# Band gap, mean nearest-neighbour distance and density of crystals that contain scandium

The table lists the band gap, mean nearest-neighbour distance and density of 17 crystals that contain scandium, calculated with HSE06 in VASP.

```
crystal             band gap (eV)  mean nearest-neighbour distance (Å)  density (g/cm³)
Mg2ScCuS4 (Amm2)            1.585                                2.385              2.7
ScAg2BiS4 (P2/m)            1.630                                2.681              5.9
Sc3In3WO12 (R3)             4.478                                2.003              6.3
ScAg2SbS4 (P2/m)            0.960                                2.669              5.2
ScN (rock salt)             0.898                                2.249              4.3
ScInAu2S4 (P222_1)          2.324                                2.368              5.7
Sc3InN4 (Cmmm)              1.853                                2.244              5.4
ScAg2AsS4 (P2/m)            0.844                                2.618              5.0
Sc3Ga3WO12 (R3)             4.912                                1.925              5.8
YScAlInN4 (P2/m)            2.603                                2.198              5.9
Sc4CuAg3O8 (R-3m)           3.432                                2.037              5.3
ScAlN2 (P4/mmm)             1.821                                2.152              4.2
Sc2SeC (R3m)                1.515                                2.244              3.5
ScAgO2 (R-3m)               3.564                                2.087              5.5
Ba2ScTaO6 (Fm-3m)           4.675                                2.190              7.1
Mg2ScCuS4 (Pmm2)            1.767                                2.385              2.7
ScGaN2 (R-3m)               2.622                                2.166              5.7
```

- A higher density tends to go with a larger band gap.
- ScAg2BiS4 breaks the pattern relative to Sc4CuAg3O8. Its density is higher (5.9 g/cm³ against 5.3 g/cm³), and still its band gap is smaller (1.630 eV against 3.432 eV).
- Along ScAg2AsS4 5.0 g/cm³, ScAg2SbS4 5.2 g/cm³, ScAg2BiS4 5.9 g/cm³, one element descends its group and the density rises step by step.